Substitution energy, change in volume per atom and maximum gap near the Fermi level results for gallium-doped crystals that contain oxygen

This record gives calculated substitution energy, change in volume per atom and maximum gap near the Fermi level for 12 gallium-doped crystals that contain oxygen. The calculations were run in the unnamed code with PBEsol.

```
crystal	crystal structure	defect	substitution energy (eV)	change in volume (%)	max. gap near the Fermi level (eV)
ZrSiO4	I4_1/amd	Ga-doped, cell of 36 atoms	6.023	1.930	4.57
YScSi2O7	C2	Ga-doped, cell of 33 atoms	5.714	2.042	4.75
Cd2SiGeO6	R3	Ga-doped, cell of 40 atoms	4.484	1.525	1.89
AlAgO2	R-3m	Ga-doped, cell of 28 atoms	2.957	1.236	1.40
Al2PbO4	Ama2	Ga-doped, cell of 42 atoms	2.850	0.522	3.88
LiAlO2	P4_12_12	Ga-doped, cell of 32 atoms	2.839	0.881	4.40
BaGeB2O6	R-3	Ga-doped, cell of 70 atoms	1.670	0.518	4.22
Zn4SiSnO8	I-4	Ga-doped, cell of 28 atoms	0.075	0.921	1.49
MgZnO2	P3m1	Ga-doped, cell of 32 atoms	0.001	0.901	1.31
MgZn5O6	P3m1	Ga-doped, cell of 36 atoms	-0.236	0.687	0.72
MgCoGeO4	Imma	Ga-doped, cell of 28 atoms	-0.288	-0.292	0.59
In2O3	R-3c	Ga-doped, cell of 30 atoms	-0.437	-2.120	1.16
```

The maximum gap near the Fermi level was largest for Ga-doped YScSi2O7 (4.75 eV) and smallest for Ga-doped MgCoGeO4 (0.59 eV). In most cases, the crystals with the higher substitution energy also showed the larger maximum gap near the Fermi level. Ga-doped Cd2SiGeO6 and Ga-doped LiAlO2 went against this trend. Ga-doped Cd2SiGeO6 had the higher substitution energy of the two (4.484 eV against 2.839 eV), yet its maximum gap near the Fermi level was smaller: 1.89 eV against 4.40 eV. Only neutral defects were considered. The energies given assumed that atoms were exchanged with the pure elements.